For 9 crystals that contain oxygen, band gap and formation energy were calculated with r2SCAN using GPAW 26.7.0. The results are given below. The mean atomic mass is not a calculated result. It follows directly from the chemical formula.

| crystal | mean atomic mass (u) | band gap (eV) | formation energy (eV/atom) |
|---|---|---|---|
| PbO2 (rutile) | 80 | 0.0 | -1.00 |
| BaBiO3 (Fm-3m) | 79 | 0.0 | -1.96 |
| PbZrO3 (Pbam) | 69 | 3.2 | -2.72 |
| ZrHf2NbO8 (P2) | 56 | 0.0 | -3.44 |
| Ti2NbMoO8 (C222) | 34 | 0.0 | -2.83 |
| InGe3H3O6 (R3m) | 33 | 2.5 | -1.02 |
| ScAl2InO6 (R3) | 31 | 4.1 | -3.00 |
| MoPO5 (P4/n) | 30 | 1.1 | -2.19 |
| TiSiO4 (Cmc2_1) | 23 | 4.6 | -3.03 |

On the whole, mean atomic mass decreases as band gap increases. Entries with a larger band gap mostly show a lower mean atomic mass. PbZrO3 and Ti2NbMoO8 deviate from this tendency. PbZrO3 has the larger band gap of the two (3.2 eV against 0.0 eV), yet its mean atomic mass is higher than that of Ti2NbMoO8 (69 u against 34 u).